### Minimum direct gap, volume per atom, formation energy and effective hole mass of crystals that contain bismuth

The table below gives calculated values of the minimum direct gap, volume per atom, formation energy and effective hole mass for 15 crystals that contain bismuth. All calculations used PBEsol as implemented in VASP.

| crystal | structure | minimum direct gap (eV) | volume per atom (Å³) | formation energy (eV/atom) | hole mass (mₑ) |
|---|---|---|---|---|---|
| NbRuBi | half-Heusler | 1.486 | 20.177 | -0.053 | 0.65 |
| InBiS2 | P3m1 | 1.649 | 35.745 | -0.136 | 0.55 |
| ZnCdBi4Se8 | C2 | 0.374 | 27.752 | -0.285 | 0.41 |
| NaBiTe2 | Fdd2 | 0.646 | 31.784 | -0.482 | 0.66 |
| Bi4INO4 | C2/m | 0.316 | 18.472 | -0.736 | 1.01 |
| SnPbBi2O6 | Pmm2 | 0.968 | 16.697 | -1.208 | 1.04 |
| K2TlBiCl6 | Fm-3m | 1.709 | 35.561 | -1.350 | 0.17 |
| ScAu2BiO4 | P-3m1 | 1.737 | 15.635 | -1.437 | 1.32 |
| GaBiO3 | R3c | 3.262 | 12.047 | -1.612 | 1.50 |
| Cs2LiBiCl6 | Fm-3m | 3.912 | 28.844 | -1.663 | 1.52 |
| Ta2PbBi2O9 | I4/mmm | 2.692 | 13.439 | -2.142 | 0.84 |
| NaTi2BiO6 | R3 | 2.741 | 11.626 | -2.531 | 2.14 |
| CsBiF4 | R-3m | 4.596 | 19.519 | -2.578 | 1.84 |
| Sc2AlBiO6 | P-6m2 | 2.043 | 12.821 | -2.625 | 0.92 |
| LaSc2BiO6 | R32 | 1.849 | 13.028 | -3.004 | 3.04 |

Crystals with a higher formation energy tend to have a smaller minimum direct gap. Exceptions do occur. Cs2LiBiCl6 has a higher formation energy than LaSc2BiO6 (-1.663 eV/atom against -3.004 eV/atom), yet its minimum direct gap is larger (3.912 eV against 1.849 eV). Nor does the tendency hold for NbRuBi and Bi4INO4. Here the formation energy of NbRuBi, -0.053 eV/atom, is higher than the -0.736 eV/atom of Bi4INO4, but the corresponding minimum direct gap values are 1.486 eV and 0.316 eV, so the minimum direct gap of NbRuBi is larger. Although their formation energies are almost equal, -2.531 eV/atom for NaTi2BiO6 and -2.578 eV/atom for CsBiF4, the minimum direct gaps differ markedly: 2.741 eV against 4.596 eV.